For 6 crystals of space group P-6m2 that contain nitrogen, the lattice parameter a and density were calculated with PBEsol+D3(BJ) using VASP. The results are collected in the following table. No calculation is involved in the mean atomic mass, which is fixed by the chemical formula.

```
crystal	a (Å)	density (g/cm³)	mean atomic mass (u)
ZnSnN2	3.4171	6.20	53
CdSiN2	3.3550	5.09	42
ZnGeN2	3.2178	5.59	42
ZnSiN2	3.1160	4.52	30
MgSiN2	3.2028	2.66	20
AlB2N3	2.6858	2.49	15
```

The lattice parameter a ranges from 2.6858 Å for AlB2N3 to 3.4171 Å for ZnSnN2. The mean atomic mass and the lattice parameter a show a broad tendency to go together. Crystals with a higher mean atomic mass mostly also have a larger lattice parameter a. Against this tendency, ZnSiN2 has a higher mean atomic mass than MgSiN2 (30 u and 20 u) but a smaller lattice parameter a (3.1160 Å and 3.2028 Å). The lattice parameter a increases monotonically in the series ZnSiN2 3.1160 Å, ZnGeN2 3.2178 Å, ZnSnN2 3.4171 Å, where only one element changes, moving down a group.